For 16 crystals of four elements I computed the band gap and effective hole mass with PBEsol in GPAW with local orbitals, and the results are collected in the table below.

| crystal | band gap (eV) | hole mass (mₑ) |
|---|---|---|
| TiSiN2O (Cc) | 2.368 | 1.76 |
| Si2GeSnO8 (C2/m) | 2.302 | 1.31 |
| Co2SbAsS2 (P2_1) | 0.503 | 0.50 |
| Co4Sb3AsS4 (R3) | 0.488 | 0.51 |
| Al5SbAs3P (Cm) | 0.907 | 0.35 |
| Hf2SiSnO8 (Pmmn) | 2.556 | 2.11 |
| GePbSeS (Pmc2_1) | 0.711 | 0.77 |
| MgZnCd2Se4 (Pm) | 1.050 | 0.28 |
| SiGeSnN4 (P2_1/m) | 1.737 | 1.59 |
| Si2GeSnO8 (Imm2) | 2.356 | 1.32 |
| MgCd2Te2S (I-4m2) | 1.084 | 0.27 |
| Al2Ga2SbAs3 (Pmm2) | 0.414 | 0.31 |
| Co4SbAs3S4 (R3) | 0.683 | 0.51 |
| HgPbSeS (P3m1) | 0.474 | 0.50 |
| Al3GaIn4As8 (I-4m2) | 0.393 | 0.08 |
| GaB3SbAs3 (Pmm2) | 0.296 | 0.20 |

Looking at the effective hole mass, the extremes are Hf2SiSnO8 at 2.11 mₑ and Al3GaIn4As8 at 0.08 mₑ. Crystals with a larger band gap tend to have a larger effective hole mass as well, though the trend is not strict. The trend breaks for MgCd2Te2S relative to Co4Sb3AsS4, where a larger band gap (1.084 eV rather than 0.488 eV) comes with an effective hole mass that is smaller, namely 0.27 mₑ rather than 0.51 mₑ. Splitting the table, the 5 crystals that contain silicon come to a mean effective hole mass of 1.62 mₑ, and the others to 0.39 mₑ.

With PBEsol, calculated band gaps usually come out smaller than measured values.